The table lists formation energy, volume per atom and density for 10 crystals of four elements, calculated with PBE in VASP. Unlike the other columns, the mean atomic mass comes from the formula alone.

```
crystal               formation energy (eV/atom)  volume per atom (Å³)  mean atomic mass (u)  density (g/cm³)
Mg2TiCrO6 (P4/mmm)                       -2.1695                 10.81                    24              3.8
KScCd2F8 (Cm)                            -2.7628                 19.42                    38              3.3
W2SiGeO8 (Imm2)                          -1.8328                 10.27                    50              8.0
Ba3Ti2SnO9 (Cm)                          -2.8177                 13.57                    51              6.3
Zr3HfS4O4 (Cmmm)                         -2.3497                 17.32                    54              5.1
LiY2Zn8In (Pmmm)                         -0.2735                 18.63                    69              6.1
AlGaSbAs (Pmm2)                          -0.2563                 26.79                    73              4.5
LiInBiCl (P-6m2)                         -0.3509                 34.16                    92              4.5
InAuSeS (I2_12_12_1)                     -0.2916                 26.60                   106              6.6
CuAuSnBi (P3m1)                          -0.0462                 22.98                   147             10.6
```

The volume per atom and the mean atomic mass largely follow each other: a larger volume per atom usually comes with a higher mean atomic mass. An exception: the volume per atom of KScCd2F8 is larger than that of Ba3Ti2SnO9 (19.42 Å³ against 13.57 Å³), whereas its mean atomic mass is lower (38 u against 51 u). A further deviation concerns AlGaSbAs and CuAuSnBi. Although AlGaSbAs has the larger volume per atom (26.79 Å³, compared with 22.98 Å³ for CuAuSnBi), its mean atomic mass is lower, at 73 u compared with 147 u for CuAuSnBi. LiInBiCl has the largest volume per atom in the table, 34.16 Å³. The smallest volume per atom, 10.27 Å³, belongs to W2SiGeO8.